Each of the 16 crystals of space group P4/mbm below is given with its volume per atom, density, formation energy and band gap. These were calculated with PBE in VASP.

| crystal | volume per atom (Å³) | density (g/cm³) | formation energy (eV/atom) | band gap (eV) |
|---|---|---|---|---|
| Tl2HCl | 25.785 | 7.17 | -0.2653 | 1.0 |
| Cs2IF | 43.150 | 3.96 | -2.0811 | 3.1 |
| Al3Ge2 | 18.159 | 4.14 | 0.1643 | 0.0 |
| Sr2ZrTiO6 | 13.183 | 5.17 | -3.2256 | 2.0 |
| Li3Ge2 | 16.797 | 3.28 | -0.2880 | 0.0 |
| La2Cu2Ag | 23.749 | 7.17 | -0.2203 | 0.0 |
| SrSnO3 | 13.796 | 6.12 | -2.2055 | 1.4 |
| Ga2Ni2Sn | 15.306 | 8.15 | -0.1428 | 0.0 |
| Sr2ZrSnO6 | 13.987 | 5.71 | -2.7703 | 2.7 |
| MgHfO3 | 12.392 | 6.72 | -2.8859 | 2.0 |
| K3TiF7 | 17.009 | 2.65 | -3.1490 | 3.2 |
| Sr2TiSnO6 | 12.965 | 5.61 | -2.6842 | 2.0 |
| Zr3Ga2 | 20.086 | 6.83 | -0.5470 | 0.0 |
| Rb2HCl | 29.772 | 2.89 | -0.9914 | 3.3 |
| K2HCl | 25.899 | 1.84 | -0.9957 | 3.4 |
| Ta2NbB2 | 12.706 | 12.45 | -0.6669 | 0.0 |

Most pairs of crystals follow one pattern. The one with the larger band gap has the lower formation energy. An exception is K2HCl. It has a larger band gap than Sr2ZrTiO6 (3.4 eV and 2.0 eV), yet a higher formation energy (-0.9957 eV/atom and -3.2256 eV/atom). Rb2HCl against MgHfO3 is a further exception. For Rb2HCl the band gap is 3.3 eV, for MgHfO3 it is 2.0 eV, so Rb2HCl has the larger band gap. The formation energy of Rb2HCl is -0.9914 eV/atom, which is higher than -2.8859 eV/atom.